Crystals of two elements: density of states near the Fermi level and degree of spin polarisation near the Fermi level

The table below lists the density of states near the Fermi level and degree of spin polarisation near the Fermi level of 6 crystals of two elements, calculated with rSCAN in Quantum ESPRESSO. Before these calculations, all structures were relaxed using PBEsol. The mean atomic mass is not a result of the calculations. It follows directly from the chemical formula.

\begin{tabular}{lrrrr}
\hline
crystal & structure & mean atomic mass (u) & DOS within 0.2 eV of the Fermi level (states/eV per atom) & degree of spin polarisation (\%) \\
\hline
FeCo & CsCl type & 57.4 & 0.28 & 4.2 \\
CoSi & CsCl type & 43.5 & 0.36 & 46.9 \\
FeO & rock salt & 35.9 & 0.55 & 99.4 \\
MnCo & P4/mmm & 56.9 & 0.79 & 52.7 \\
Co2Ir & CdI2 type & 103.4 & 0.95 & 67.5 \\
FePd & CsCl type & 81.1 & 1.08 & 72.7 \\
\hline
\end{tabular}

The degree of spin polarisation near the Fermi level ranges from 4.2 % for FeCo to 99.4 % for FeO. On the whole, the density of states near the Fermi level is higher where the degree of spin polarisation near the Fermi level is higher. The trend does not hold everywhere. Compare FeO and Co2Ir, with a degree of spin polarisation near the Fermi level of 99.4 % and 67.5 % respectively. Although FeO has the higher degree of spin polarisation near the Fermi level, its density of states near the Fermi level of 0.55 states/eV per atom is lower than the 0.95 states/eV per atom found for Co2Ir.